### Crystals that contain tungsten: effective electron mass, Poisson's ratio, bulk modulus and shear modulus

Using GPAW with LDA, the effective electron mass, Poisson's ratio, bulk modulus and shear modulus were calculated for 7 crystals that contain tungsten, and the results are collected in the table below.

| crystal | electron mass (mₑ) | Poisson's ratio | bulk modulus (GPa) | shear modulus (GPa) |
|---|---|---|---|---|
| WS2 (P6_3/mmc) | 0.47 | 0.19 | 63.56 | 48.9 |
| WSeS (P-6m2) | 0.53 | 0.19 | 59.91 | 46.7 |
| WSe2 (P6_3/mmc) | 0.43 | 0.19 | 55.07 | 43.3 |
| WMoSe4 (P-6m2) | 0.47 | 0.20 | 55.37 | 42.4 |
| WMoTe4 (P-6m2) | 0.41 | 0.17 | 45.96 | 38.7 |
| WMoPb2O8 (I-4) | 0.99 | 0.35 | 84.60 | 27.7 |
| BaW2PbO8 (I-4) | 1.05 | 0.35 | 78.22 | 25.3 |

Crystals with a higher bulk modulus mostly have a larger effective electron mass as well, although this is a tendency and not a strict rule. WS2 and WSeS go against this tendency. WS2 has the higher bulk modulus of the two (63.56 GPa against 59.91 GPa), but its effective electron mass (0.47 mₑ) is smaller than that of WSeS (0.53 mₑ). Of the crystals in the table, BaW2PbO8 has the largest effective electron mass, at 1.05 mₑ, and WMoTe4 has the smallest effective electron mass, at 0.41 mₑ.